# The volume per atom and maximum zone-centre phonon frequency without LO shift of crystals of space group P-3m1

The volume per atom and maximum zone-centre phonon frequency without LO shift of 15 crystals of space group P-3m1 are given in the table below. None of these values is measured: each was calculated with SevenNet-0 in SevenNet 0.13.0.

```
crystal     volume per atom (Å³)  max. phonon at Γ, no LO shift (cm⁻¹)
CrMoC2                     9.684                                657.80
VMo2N3                     9.708                                691.03
Mg2ZnO3                    9.832                                594.08
TaMoC2                    11.232                                630.38
Fe3Co2Ni                  11.594                                247.04
LuScO3                    11.987                                575.44
Fe3Co2Pd                  12.142                                274.56
LaYAl2O6                  12.918                                857.06
Nb3SnPb2O9                13.878                                617.90
Nb4BP2C                   14.216                                501.78
Al6Co2Ni                  14.928                                299.71
Cs2LiFeF6                 18.328                                513.46
Ba2TiNbS6                 23.719                                353.49
Ba2TiNbSe6                26.759                                231.24
Ba2TiNbTe6                32.233                                129.42
```

In most cases a higher maximum zone-centre phonon frequency without LO shift goes with a smaller volume per atom. LaYAl2O6 goes against this. Its maximum zone-centre phonon frequency without LO shift is higher than that of Mg2ZnO3 (857.06 cm⁻¹ against 594.08 cm⁻¹), yet its volume per atom is larger (12.918 Å³ against 9.832 Å³). Likewise, Cs2LiFeF6 has a higher maximum zone-centre phonon frequency without LO shift than Fe3Co2Ni (513.46 cm⁻¹ and 247.04 cm⁻¹ respectively), but the volume per atom of Cs2LiFeF6 is larger, with 18.328 Å³ against 11.594 Å³. Looking at the maximum zone-centre phonon frequency without LO shift, the two ends of the range are LaYAl2O6 at 857.06 cm⁻¹ and Ba2TiNbTe6 at 129.42 cm⁻¹.